### Crystals that contain phosphorus: calculated density of states near the Fermi level and mean nearest-neighbour distance

Here we have 19 crystals that contain phosphorus, and for each of them the density of states near the Fermi level and mean nearest-neighbour distance as calculated with PBEsol. The calculations were run in Quantum ESPRESSO 7.5.

```
crystal    structure  DOS within 0.2 eV of the Fermi level (states/eV per atom)  mean nearest-neighbour distance (Å)
InBP2            R3m                                                      0.098                                2.117
SrCuP       P6_3/mmc                                                      0.121                                2.613
Al2GaPN4       I-42m                                                      0.162                                1.813
ScAl2P3        P-6m2                                                      0.198                                2.525
Sc2GaP3        P-6m2                                                      0.237                                2.607
NiMoP2      P6_3/mmc                                                      0.280                                2.318
Sc2TlP3        P-6m2                                                      0.291                                2.661
Al4AsP3         R-3m                                                      0.296                                2.516
Nb2Mo2P3C       P3m1                                                      0.303                                2.375
AlP3N4         P-43m                                                      0.327                                1.927
RhPbAsP         P3m1                                                      0.467                                2.414
MnMo3P4        P-6m2                                                      0.499                                2.371
Nb2PNO          P2/m                                                      0.519                                2.162
Cr3P4           Immm                                                      0.545                                2.318
CrFeAsP         P3m1                                                      0.629                                2.328
Hf2P           P-62m                                                      0.649                                2.666
Ti3PO2         P-3m1                                                      0.701                                2.191
TiWPS          P-6m2                                                      0.732                                2.441
V4P2O          P-6m2                                                      1.159                                2.082
```

The mean nearest-neighbour distance spans from 1.813 Å for Al2GaPN4 up to 2.666 Å for Hf2P. We see no systematic link between the density of states near the Fermi level and the mean nearest-neighbour distance among these crystals.

These results say nothing about whether every crystal here can be made, and some of them exist only on paper.